Calculations with PBEsol, carried out in GPAW, provide the density, band gap and mean nearest-neighbour distance of the 13 crystals that contain oxygen listed in the table below.

| crystal | density (g/cm³) | band gap (eV) | mean nearest-neighbour distance (Å) |
|---|---|---|---|
| CuAuO2 (R-3m) | 8.50 | 0.000 | 1.90 |
| La2AlBiO6 (P4/mmm) | 7.27 | 0.000 | 2.12 |
| NaAgO (P4/nmm) | 5.62 | 0.000 | 2.39 |
| SrZrCo2O6 (P4/mmm) | 6.51 | 0.000 | 1.99 |
| LaNbO3 (cubic perovskite) | 7.17 | 0.000 | 2.17 |
| ScCuW2O8 (P2) | 7.42 | 0.907 | 1.89 |
| Sr4Sc2TaNbO12 (I4/mmm) | 5.72 | 1.018 | 2.13 |
| Na3CuO2 (Ibam) | 3.35 | 1.216 | 2.10 |
| HfTi3O8 (C2/m) | 5.71 | 1.968 | 1.96 |
| Pb2TeSeO6 (Pm) | 7.36 | 2.515 | 1.93 |
| Mg2ZnO3 (C2/m) | 4.72 | 2.691 | 2.11 |
| Lu2O3 (P-3m1) | 10.53 | 3.762 | 2.21 |
| SrHfO3 (Cmcm) | 7.67 | 3.933 | 2.18 |

No clear connection between the band gap and the mean nearest-neighbour distance can be discerned in these data. Of the crystals in the table, NaAgO has the largest mean nearest-neighbour distance (2.39 Å) and ScCuW2O8 the smallest (1.89 Å). Whether each of these crystals can actually be prepared is not determined by calculations of this type, and several exist only on paper.